Below, 11 crystals that contain aluminium with their transverse speed of sound, longitudinal speed of sound, Poisson's ratio and minimum optical phonon frequency, each value calculated at the PET-MAD-S 1.6 level in UPET.

| crystal | structure | transverse speed of sound (km/s) | longitudinal speed of sound (km/s) | Poisson's ratio | min. optical phonon at Γ (cm⁻¹) |
|---|---|---|---|---|---|
| HfAl2 | P6/mmm | 3.094 | 5.4 | 0.25 | 149 |
| Sc3AlInN5 | R3m | 5.101 | 8.6 | 0.23 | 109 |
| Al2SbP | P-4m2 | 3.200 | 5.6 | 0.26 | 103 |
| Al3CuAg | P3m1 | 2.581 | 5.3 | 0.34 | 99 |
| Al5Sb2As2P | Cm | 3.084 | 5.4 | 0.26 | 63 |
| Al4As3P | R3m | 3.490 | 6.1 | 0.26 | 62 |
| NaAlGa3 | P6/mmm | 1.604 | 3.7 | 0.39 | 60 |
| Y3AlCdS7 | P6_3 | 2.898 | 5.0 | 0.25 | 56 |
| Al2InAsP4 | P3m1 | 2.839 | 5.6 | 0.33 | 54 |
| Al2GaInSb4 | Cm | 2.287 | 4.1 | 0.27 | 39 |
| Al5InSb4As2 | P3m1 | 2.545 | 4.6 | 0.28 | 32 |

In most cases, the crystal with the higher transverse speed of sound also has the higher minimum optical phonon frequency. Al4As3P and HfAl2 do not fit the tendency. The transverse speed of sound of Al4As3P is higher (3.490 km/s against 3.094 km/s), while its minimum optical phonon frequency is lower (62 cm⁻¹ against 149 cm⁻¹). Another case of this kind concerns Y3AlCdS7 and Al3CuAg. Of the two, Y3AlCdS7 has the higher transverse speed of sound, 2.898 km/s as opposed to 2.581 km/s, whereas its minimum optical phonon frequency is lower: 56 cm⁻¹ against 99 cm⁻¹ for Al3CuAg. The highest minimum optical phonon frequency in the table belongs to HfAl2 (149 cm⁻¹), the lowest to Al5InSb4As2 (32 cm⁻¹). The transverse speed of sound of Al3CuAg (2.581 km/s) is close to that of Al5InSb4As2 (2.545 km/s). Their minimum optical phonon frequency values, 99 cm⁻¹ and 32 cm⁻¹, are not.